# Sheets that contain antimony: ionisation energy, band gap and electron affinity

I calculated the ionisation energy, band gap and electron affinity of 12 sheets that contain antimony with r2SCAN, using the unnamed plane-wave code, and collected the results in the table below.

```
crystal       ionisation energy (eV)  band gap (eV)  electron affinity (eV)
Ge3BiSb5Te12                    5.07          0.914                   4.152
Sn3BiSb5Te12                    5.02          0.816                   4.203
Pb3BiSb5Te12                    5.32          1.058                   4.264
Bi2Sb4Te9                       5.25          0.953                   4.294
BiSb3Te4Se2                     5.23          0.883                   4.344
Bi5SbTe9                        5.46          1.096                   4.361
Bi2Sb4Te6Se3                    5.36          0.833                   4.522
Bi2Sb2Te3S3                     5.52          0.879                   4.643
BiSbTeSeS                       6.00          1.286                   4.716
In2Sb4Te9                       5.09          0.297                   4.793
Bi5SbTe2Se7                     5.94          1.049                   4.886
Bi2Sb4TeSe8                     5.72          0.819                   4.896
```

In this table Bi2Sb4TeSe8 reaches the largest electron affinity, 4.896 eV, while Ge3BiSb5Te12 has the smallest electron affinity, 4.152 eV. On the whole, a higher ionisation energy goes with a larger electron affinity in this table. Compare Bi5SbTe9 with In2Sb4Te9. With 5.46 eV against 5.09 eV, Bi5SbTe9 has a higher ionisation energy, yet its electron affinity of 4.361 eV is smaller than the 4.793 eV of In2Sb4Te9. Pb3BiSb5Te12 and BiSb3Te4Se2 also go against the tendency. Pb3BiSb5Te12 has the higher ionisation energy (5.32 eV against 5.23 eV), yet its electron affinity of 4.264 eV is smaller than that of BiSb3Te4Se2, which is 4.344 eV. For the 5 crystals that contain selenium, the electron affinity averages 4.673 eV, against 4.387 eV for the remaining ones.